# The work function, mean nearest-neighbour distance and surface energy of films with (0001) faces

What follows is a table of 10 films with (0001) faces together with their work function, mean nearest-neighbour distance and surface energy. The values are not measured but calculated, using PBEsol as implemented in SIESTA 5.4.2.

```
crystal        crystal structure    film  work function (eV)  mean nearest-neighbour distance (Å)  surface energy (J/m²)
HfCu2P2(0001)              P-3m1  12.1 Å               4.430                                 2.32                  1.005
AlCoW(0001)               P3_112   8.5 Å               4.494                                 2.49                  2.160
Re(0001)                P6_3/mmc  11.2 Å               4.798                                 2.67                  3.340
LiAg2(0001)                P-3m1   6.9 Å               4.196                                 2.69                  0.960
WSn2(0001)                P6_222   5.0 Å               4.301                                 2.75                  1.168
LiAg3(0001)             P6_3/mmc  11.7 Å               4.054                                 2.80                  1.034
Au(0001)                P6_3/mmc   4.8 Å               5.523                                 2.89                  1.266
Sb(0001)                    R-3m  14.7 Å               4.168                                 2.94                  0.333
Zr(0001)                     hcp   7.8 Å               3.686                                 3.09                  1.898
Mg(0001)                    R-3m   5.2 Å               3.196                                 3.16                  0.757
```

Of the crystals listed, Mg(0001) has the largest mean nearest-neighbour distance, 3.16 Å, and HfCu2P2(0001) the smallest, at 2.32 Å. A tendency can be seen between the two properties, in that a larger mean nearest-neighbour distance usually comes with a smaller work function. A departure from this tendency is seen for Au(0001) and HfCu2P2(0001). Of the two, Au(0001) has the larger mean nearest-neighbour distance, 2.89 Å compared with 2.32 Å, whereas its work function, 5.523 eV, is larger than the 4.430 eV of HfCu2P2(0001).